We calculated the density of states near the Fermi level, mean nearest-neighbour distance and work function of 9 single layers with PBEsol in VASP 6.6.1. The table gives the values.

| crystal | DOS within 0.2 eV of the Fermi level (states/eV per atom) | mean nearest-neighbour distance (Å) | work function (eV) |
|---|---|---|---|
| ZrSn2Te4SeS | 0.255 | 2.7360 | 5.258 |
| Ga2Te2Se | 0.374 | 2.6631 | 5.074 |
| ZrHf2TaSe8 | 0.310 | 2.6215 | 5.060 |
| Cr2PTe2 | 0.409 | 2.4578 | 4.800 |
| TaCrTe4 | 0.359 | 2.6856 | 4.638 |
| V2PTe2 | 0.601 | 2.4804 | 4.528 |
| CoBi2Te4 | 0.418 | 2.8467 | 4.164 |
| Ge2Bi2Te | 0.563 | 2.6857 | 4.121 |
| ReW2S6 | 0.500 | 2.3958 | 4.001 |

Crystals with a higher density of states near the Fermi level mostly had a smaller work function. The tendency did not hold for V2PTe2 and ReW2S6. Although the density of states near the Fermi level of V2PTe2 was higher (0.601 states/eV per atom, compared with 0.500 states/eV per atom), its work function came out larger (4.528 eV, compared with 4.001 eV).